The values in the table below are the band gap, electron affinity, ionisation energy and surface energy of 11 films that contain phosphorus, calculated with PBE using CP2K 2026.2.

```
crystal           crystal structure    film  band gap (eV)  electron affinity (eV)  ionisation energy (eV)  surface energy (J/m²)
GaAlP2(100)                   P-4m2  13.6 Å            1.0                    4.46                   5.500                  0.853
Al2PN(11-20)                   P3m1   5.2 Å            1.4                    4.10                   5.535                  0.708
GaP(11-20)                     R-3m   3.9 Å            0.7                    4.42                   5.126                  0.675
InP(110)                zinc blende  12.6 Å            1.0                    4.25                   5.267                  0.588
ZnP2(001)                    P2_1/c   3.7 Å            0.9                    4.56                   5.439                  0.525
In2AsP(11-20)                   R3m   8.6 Å            1.0                    4.00                   5.021                  0.490
Ga5As4P(11-20)                  R3m   4.0 Å            1.6                    3.55                   5.184                  0.454
GaInAsP(11-20)                 P3m1   6.1 Å            0.9                    4.36                   5.231                  0.443
YPbPSe(110)                  P4/mmm   8.9 Å            0.2                    3.33                   3.535                  0.406
Al4Bi2SbP(11-20)               P3m1   4.3 Å            1.6                    3.56                   5.143                  0.327
In2SbP(11-20)                  P3m1  13.3 Å            0.5                    4.23                   4.706                  0.274
```

The highest ionisation energy belongs to Al2PN(11-20) and the lowest ionisation energy belongs to YPbPSe(110), with values of 5.535 eV and 3.535 eV. The surface energy and the ionisation energy broadly go together here, so that a higher surface energy usually comes with a higher ionisation energy. An example that does not follow the pattern is GaP(11-20), whose surface energy of 0.675 J/m² exceeds the 0.443 J/m² of GaInAsP(11-20), while the ionisation energy of GaP(11-20) (5.126 eV) is lower than that of GaInAsP(11-20) (5.231 eV). A further case is In2AsP(11-20) set against Al4Bi2SbP(11-20). Even though the surface energy of In2AsP(11-20) (0.490 J/m²) is higher than that of Al4Bi2SbP(11-20) (0.327 J/m²), its ionisation energy is lower, at 5.021 eV compared with 5.143 eV for Al4Bi2SbP(11-20).